# Degree of spin polarisation near the Fermi level and formation energy for a set of crystals of four elements

The table below lists the degree of spin polarisation near the Fermi level and formation energy of 6 crystals of four elements, calculated with PBEsol in VASP 6.6.1.

| crystal | degree of spin polarisation (%) | formation energy (eV/atom) |
|---|---|---|
| Al5Ag2IrRu (Pmm2) | 21.4 | 0.1289 |
| Hf2VMn4W (R-3m) | 16.3 | −0.1643 |
| Ga2NiSe2S2 (C2) | 56.8 | −0.4525 |
| SrLiMnAs2 (I-4m2) | 14.6 | −0.6777 |
| Hf2NbVN4 (C2/m) | 3.3 | −1.5791 |
| LaV2PbO5 (P4/mmm) | 46.8 | −2.2768 |

The formation energy does not follow the degree of spin polarisation near the Fermi level in any clear way in this set. Ga2NiSe2S2 has the highest degree of spin polarisation near the Fermi level in the table, 56.8 %, and Hf2NbVN4 the lowest, 3.3 %.